Here we collect 18 aluminium-doped crystals that contain nitrogen. For each, the distance to the site's neighbours and change in volume per atom were calculated with SevenNet-l3i5, using SevenNet 0.13.0.

| crystal | crystal structure | defect | mean distance to neighbours (Å) | change in volume (%) |
|---|---|---|---|---|
| Y2CN2O2 | P6_3/mmc | Al-doped, cell of 42 atoms | 1.73 | 2.8 |
| SiGeSnN4 | Pm | Al-doped, cell of 28 atoms | 1.90 | 2.4 |
| Si3Ge2SnN8 | Pm | Al-doped, cell of 28 atoms | 1.86 | 2.2 |
| TiSiN2O | Cc | Al-doped, cell of 30 atoms | 1.84 | 1.7 |
| Si3N4 | I-43d | Al-doped, cell of 28 atoms | 1.87 | 1.2 |
| Y2Si3N4O3 | P-42_1m | Al-doped, cell of 48 atoms | 1.86 | 1.0 |
| SiGe5N8 | Pm | Al-doped, cell of 28 atoms | 1.87 | 0.8 |
| ZrSi2Ge2SnN8 | Pm | Al-doped, cell of 42 atoms | 1.90 | 0.2 |
| HfGe5N8 | I-4 | Al-doped, cell of 28 atoms | 1.93 | 0.2 |
| CrMo3N4 | P-3m1 | Al-doped, cell of 32 atoms | 2.08 | -0.1 |
| GaN | Cmc2_1 | Al-doped, +1.2% biaxial strain in the (11-20) plane, cell of 32 atoms | 1.91 | -0.3 |
| YScInN3 | I4mm | Al-doped, cell of 30 atoms | 2.30 | -0.4 |
| Ga2B3N5 | Cm | Al-doped, cell of 30 atoms | 1.86 | -0.6 |
| YGa2N3 | P3m1 | Al-doped, cell of 24 atoms | 1.97 | -0.7 |
| SiGe2Sn3N8 | Imm2 | Al-doped, cell of 28 atoms | 2.08 | -1.0 |
| ScTiN2 | P4/mmm | Al-doped, cell of 32 atoms | 2.08 | -1.5 |
| Sc2InN3 | P-3m1 | Al-doped, cell of 36 atoms | 2.15 | -2.2 |
| Ge3Sn3N8 | R-3m | Al-doped, cell of 28 atoms | 2.06 | -3.6 |

Crystals with a larger distance to the site's neighbours mostly have a smaller change in volume per atom, although this is a tendency rather than a strict rule. Not every pair follows this. Although Al-doped YScInN3 has a larger distance to the site's neighbours than Al-doped Ge3Sn3N8 (2.30 Å against 2.06 Å), its change in volume per atom is larger (-0.4 % against -3.6 %). Likewise, Al-doped SiGeSnN4 and Al-doped Ga2B3N5 do not follow the tendency. With 1.90 Å, the distance to the site's neighbours of Al-doped SiGeSnN4 is larger than the 1.86 Å of Al-doped Ga2B3N5, but its change in volume per atom of 2.4 % is larger than the -0.6 % found for Al-doped Ga2B3N5.